Listed here are 8 crystals of space group Cmcm together with their volume per atom and band gap, each value having been calculated at the rev-vdW-DF2 level in VASP.

| crystal | volume per atom (Å³) | band gap (eV) |
|---|---|---|
| InI | 37.029 | 1.242 |
| NaCl | 22.714 | 4.482 |
| PbS | 26.003 | 1.059 |
| Pb2O3 | 15.456 | 0.874 |
| TaSe2 | 22.227 | 0.000 |
| B2SbN3 | 11.195 | 0.000 |
| AlB2As3 | 19.949 | 0.375 |
| NiB | 8.004 | 0.000 |

At the upper end of the range of volumes per atom stands InI with 37.029 Å³, and at the lower end NiB with 8.004 Å³. As a rule, those crystals whose band gap is larger also have a volume per atom that is larger. Not every pair follows the trend. Pb2O3, whose band gap is larger than that of TaSe2 (0.874 eV versus 0.000 eV), has a volume per atom of 15.456 Å³, which is smaller than the 22.227 Å³ found for TaSe2.